# Crystals of three elements compared by shear modulus, mean nearest-neighbour distance and effective hole mass

For 8 crystals of three elements, the shear modulus, mean nearest-neighbour distance and effective hole mass were calculated with VASP at the PBEsol level and are given in the table.

```
crystal	shear modulus (GPa)	mean nearest-neighbour distance (Å)	hole mass (mₑ)
ZnBe3O4 (Amm2)	81	1.66	1.3
ScIn2N3 (P3m1)	48	2.12	0.4
MgZn3S4 (P3m1)	28	2.33	0.5
Ga3AsP2 (Imm2)	50	2.37	0.2
SrMgGe (half-Heusler)	20	3.02	1.9
KNaSe (P4/nmm)	11	3.08	2.4
SrCa2Sb2 (P-3m1)	17	3.16	0.4
CsMgSb (P4/nmm)	12	3.22	0.5
```

The shear modulus and the mean nearest-neighbour distance tend to change in opposite directions: crystals with a higher shear modulus mostly have a smaller mean nearest-neighbour distance. The trend is broken by Ga3AsP2 and ScIn2N3. With 50 GPa, Ga3AsP2 has a higher shear modulus than ScIn2N3 with 48 GPa, but the mean nearest-neighbour distance of Ga3AsP2 (2.37 Å) is larger than that of ScIn2N3 (2.12 Å).

The shear modulus is highest for ZnBe3O4 (81 GPa) and lowest for KNaSe (11 GPa). Separating the 3 crystals that contain magnesium from the others gives mean shear moduli of 20 GPa and 41 GPa, respectively.